## C-axis Drude plasma energy and product of resistivity and mean free path: crystals that contain tin

This table holds calculated c-axis Drude plasma energy and product of resistivity and mean free path for 6 crystals that contain tin. The method is r2SCAN, and the program is the unnamed code. Before these calculations, the structures had been relaxed with PBEsol. The column with the mean atomic mass needs no calculation. The formula fixes it.

```
crystal             c-axis Drude plasma energy (eV)  resistivity × mean free path (×10⁻¹⁶ Ω m²)  mean atomic mass (u)
PtSnO2 (R-3m)                                   2.3                                        14.3                 86.45
CaSn2Sb2 (P-3m1)                                2.1                                        23.2                104.20
In5Sn (R32)                                     8.8                                         7.9                115.47
AgSn3 (P-6m2)                                   6.7                                         9.4                116.00
AgAuPd2Sn2 (P-3m1)                              4.7                                        14.6                125.85
InAuPd2Sn2 (P-3m1)                              6.8                                        10.0                127.01
```

The c-axis Drude plasma energy ranges from 2.1 eV for CaSn2Sb2 up to 8.8 eV for In5Sn. Crystals with a larger product of resistivity and mean free path mostly have a lower c-axis Drude plasma energy. Compare AgAuPd2Sn2 and PtSnO2. The product of resistivity and mean free path of AgAuPd2Sn2 is larger, 14.6 ×10⁻¹⁶ Ω m² against 14.3 ×10⁻¹⁶ Ω m², but its c-axis Drude plasma energy is higher: 4.7 eV against 2.3 eV.